Table of minimum direct gap and mean nearest-neighbour distance for films that contain oxygen

Here is what I got for 12 films that contain oxygen. The table lists their minimum direct gap and mean nearest-neighbour distance, all calculated with PBEsol in VASP.

| crystal | crystal structure | film | minimum direct gap (eV) | mean nearest-neighbour distance (Å) |
|---|---|---|---|---|
| Li2SiO3(110) | Cmc2_1 | 14.0 Å | 4.469 | 1.710 |
| SiO2(0001) | P3_221 | 16.4 Å | 3.830 | 1.606 |
| Lu2O3(0001) | P-3m1 | 11.4 Å | 3.663 | 2.221 |
| BiPO4(100) | Cmcm | 10.5 Å | 3.271 | 1.684 |
| MgSiO3(100) | – | 10 Å, Si at the surface | 3.191 | 1.774 |
| LaVO4(110) | I4_1/amd | 10.5 Å | 2.895 | 1.829 |
| LaLuO3(11-20) | P3m1 | 5.6 Å | 2.880 | 2.164 |
| ZnSnO3(0001) | R-3 | 4.7 Å | 2.534 | 1.929 |
| HfSO(001) | P2_13 | 11.3 Å | 2.107 | 2.156 |
| CsAuO(100) | Cmcm | 5.8 Å | 1.460 | 2.268 |
| Bi2SeO2(101) | I4/mmm | 11.1 Å | 1.444 | 2.354 |
| ZrSeO(100) | P4/nmm | 9.1 Å | 1.017 | 2.340 |

Li2SiO3(110) has the largest minimum direct gap in the table at 4.469 eV, and ZrSeO(100) has the smallest minimum direct gap at 1.017 eV. The mean nearest-neighbour distance and the minimum direct gap run against each other fairly well: a larger mean nearest-neighbour distance mostly means a smaller minimum direct gap, with some exceptions. I'd point to Lu2O3(0001) and LaVO4(110) as one exception. The mean nearest-neighbour distance is 2.221 Å for Lu2O3(0001) and 1.829 Å for LaVO4(110), while the minimum direct gap is 3.663 eV for Lu2O3(0001) and 2.895 eV for LaVO4(110), so the minimum direct gap of Lu2O3(0001) is larger despite its larger mean nearest-neighbour distance. I get a mean minimum direct gap of 3.830 eV for the 3 crystals that contain silicon and 2.363 eV for all others.